# Overview of Poisson's ratio, longitudinal speed of sound and mean nearest-neighbour distance for crystals that contain palladium

I've put the Poisson's ratio, longitudinal speed of sound and mean nearest-neighbour distance of 13 crystals that contain palladium into the table below. The figures come from SevenNet-l3i5 calculations run in SevenNet.

\begin{tabular}{lrrrr}
\hline
crystal & structure & Poisson's ratio & longitudinal speed of sound (km/s) & mean nearest-neighbour distance (Å) \\
\hline
EuAl9NiPd & P-6m2 & 0.37 & 5.2 & 2.5629 \\
Ag2Pd7 & P-31m & 0.36 & 4.4 & 2.7870 \\
Zr4PdPt3Si4 & Pm & 0.35 & 5.1 & 2.5896 \\
NiPd & Pmmn & 0.34 & 5.1 & 2.5225 \\
FeCoAuPd & Pmmm & 0.37 & 4.6 & 2.6845 \\
VPd3 & Cu3Au type & 0.34 & 5.1 & 2.7622 \\
Pd3Pt & Cu3Au type & 0.36 & 4.4 & 2.7965 \\
NaScPd6O8 & Pm-3 & 0.40 & 5.2 & 2.1108 \\
MnCoPd3Pt3 & Pmm2 & 0.33 & 4.5 & 2.7386 \\
Ga2Pd3Sn2 & Cm & 0.41 & 3.5 & 2.6260 \\
La9Pd5Pt & P1 & 0.45 & 2.6 & 2.9993 \\
PdIrRe6 & P-6m2 & 0.37 & 4.9 & 2.6996 \\
FeCoPd2 & Pmmm & 0.29 & 5.5 & 2.6134 \\
\hline
\end{tabular}

The table suggests that the longitudinal speed of sound tends to be lower in crystals whose mean nearest-neighbour distance is larger, at least as a rule. Take VPd3 and Ga2Pd3Sn2, which do not fit: the mean nearest-neighbour distance of VPd3 is larger (2.7622 Å, against 2.6260 Å for Ga2Pd3Sn2), whilst its longitudinal speed of sound is higher (5.1 km/s, against 3.5 km/s). Although Ga2Pd3Sn2 and FeCoPd2 share nearly the same mean nearest-neighbour distance, 2.6260 Å against 2.6134 Å, the longitudinal speed of sound of Ga2Pd3Sn2 is 3.5 km/s and that of FeCoPd2 is 5.5 km/s, a clear difference. These results don't show whether each crystal can be made, and a few of them have only ever existed on paper.